## Calculated density, band gap and volume per atom of crystals of space group Cm that contain phosphorus

For 6 crystals of space group Cm that contain phosphorus, we collect here the density, band gap and volume per atom as obtained from LDA calculations carried out in CP2K 2026.2. LDA usually gives volumes slightly smaller than measured, and therefore densities slightly too high.

```
crystal     density (g/cm³)  band gap (eV)  volume per atom (Å³)
B3AsP2                  3.9          0.954                11.922
AlGa4AsP4               4.1          1.383                20.238
Ga3AsP2                 4.7          0.994                20.497
Al3AsP2                 2.9          1.734                20.749
Al5InAs2P4              3.4          1.632                21.510
In3AsP2                 5.2          0.221                25.760
```

Crystals with a higher density tend to have a smaller band gap. Not every pair follows this pattern. Although AlGa4AsP4 has a higher density than B3AsP2, 4.1 g/cm³ versus 3.9 g/cm³, its band gap of 1.383 eV is larger than that of B3AsP2, which is 0.954 eV. The series B3AsP2 0.954 eV, Al3AsP2 1.734 eV, Ga3AsP2 0.994 eV, In3AsP2 0.221 eV shows no steady trend in band gap as one element descends its group.